What follows is a table of 11 point defects in crystals that contain aluminium. For each, the distance to the site's neighbours, maximum gap near the Fermi level and change in volume per atom come from calculations with PBE+D3(BJ), carried out in the unnamed code.

| crystal | crystal structure | defect | mean distance to neighbours (Å) | max. gap near the Fermi level (eV) | change in volume (%) |
|---|---|---|---|---|---|
| AlB2PN2 | Cm | 5% O | 1.4167 | 0.52 | -1.758 |
| Al2Ga2Se3S | P3m1 | P-doped, cell of 48 atoms | 2.3083 | 0.52 | -1.129 |
| Al2SeS | P-6m2 | As-doped, cell of 72 atoms | 2.4154 | 0.88 | 0.009 |
| Al8Se5S3 | Pm | Ge-doped, cell of 32 atoms | 2.4956 | 0.93 | -1.112 |
| Al4Se3S | P3m1 | Ge-doped, cell of 32 atoms | 2.4981 | 0.80 | -1.218 |
| Al2PBrCl2 | P2/m | Zr-doped, cell of 24 atoms | 2.5526 | 1.25 | 1.359 |
| AlInSe2 | Cm | 11.1% Zn | 2.6080 | 1.01 | -0.903 |
| Al3Tl3TeSe5 | Cm | Ge-doped, cell of 36 atoms | 2.7101 | 0.39 | 0.266 |
| Al4TeSeS2 | P3m1 | Sn-doped, cell of 32 atoms | 2.7591 | 0.36 | -0.338 |
| AlS | P6_3mc | I-doped, cell of 48 atoms | 2.7616 | 1.09 | 1.224 |
| Al8Se7S | Cm | Pb-doped, cell of 32 atoms | 2.7814 | 0.46 | 1.231 |

Of all the crystals in the table, Zr-doped Al2PBrCl2 has the largest change in volume per atom, at 1.359 %, and AlB2PN2 with 5% O has the smallest, at -1.758 %. The change in volume per atom and the distance to the site's neighbours are broadly linked, in that crystals with a larger change in volume per atom mostly show a larger distance to the site's neighbours. One exception is Zr-doped Al2PBrCl2. Its change in volume per atom of 1.359 % is larger than the -0.338 % of Sn-doped Al4TeSeS2, but its distance to the site's neighbours, at 2.5526 Å, is smaller than that of Sn-doped Al4TeSeS2, at 2.7591 Å.